### Maximum atomic spin moment and formation energy of crystals of space group Cmmm

Below are 6 crystals of space group Cmmm with their maximum atomic spin moment and formation energy. All values were calculated in SIESTA at the LDA level.

```
crystal	max. spin moment of an atom (μB)	formation energy (eV/atom)
TiTaO4	0.000	-3.4222
NbVO4	1.334	-3.0312
TaVO4	1.569	-3.0974
NbCrS4	1.761	-0.9353
NbCrO4	2.483	-2.7357
FeNiPt2	2.886	-0.1481
```

The maximum atomic spin moment broadly follows the formation energy: a higher formation energy usually comes with a larger maximum atomic spin moment. The trend fails for NbVO4 and TaVO4. Although the formation energy of NbVO4 is higher (−3.0312 eV/atom, against −3.0974 eV/atom), its maximum atomic spin moment is smaller, at 1.334 μB against 1.569 μB. Range of formation energy: from −3.4222 eV/atom for TiTaO4 up to −0.1481 eV/atom for FeNiPt2.